Crystals of space group Pmmm: mean nearest-neighbour distance, minimum optical phonon frequency and density

We calculated the mean nearest-neighbour distance, minimum optical phonon frequency and density of 10 crystals of space group Pmmm with PET-MAD-S 1.6, using UPET. The results are given in the table. Mean atomic masses are taken from the formulas, not from the calculations.

| crystal | mean nearest-neighbour distance (Å) | min. optical phonon at Γ (cm⁻¹) | density (g/cm³) | mean atomic mass (u) |
|---|---|---|---|---|
| ZnCu2Hg | 2.59 | 83.5 | 11.4 | 98.3 |
| CsKCa2Sb2 | 3.35 | 22.8 | 3.0 | 82.6 |
| KAgPdBr4 | 2.68 | 14.1 | 4.6 | 81.9 |
| LiLaPbP2 | 2.71 | −55.4 | 6.2 | 83.0 |
| Na6CS | 2.58 | −72.3 | 1.4 | 22.8 |
| Sc2AlInN4 | 2.16 | −105.9 | 5.5 | 36.0 |
| TiMoSi2 | 2.57 | −107.2 | 5.9 | 50.0 |
| TaNbV2Si4 | 2.54 | −147.7 | 7.1 | 61.0 |
| Y2PCl2F | 2.57 | −205.4 | 3.3 | 49.8 |
| TiVC2 | 2.09 | −299.8 | 5.0 | 30.7 |

The minimum optical phonon frequency ranges from −299.8 cm⁻¹ for TiVC2 to 83.5 cm⁻¹ for ZnCu2Hg. There is a tendency for the mean nearest-neighbour distance to increase with the minimum optical phonon frequency. An exception is Sc2AlInN4. Its minimum optical phonon frequency is higher than that of Y2PCl2F (−105.9 cm⁻¹ against −205.4 cm⁻¹), but its mean nearest-neighbour distance is smaller: 2.16 Å against 2.57 Å. A second deviation occurs for ZnCu2Hg and LiLaPbP2. Although the minimum optical phonon frequency of ZnCu2Hg is higher (83.5 cm⁻¹ against −55.4 cm⁻¹), its mean nearest-neighbour distance is smaller (2.59 Å against 2.71 Å).

The table lists imaginary frequencies as negative numbers. Where one appears, the structure is unstable as given.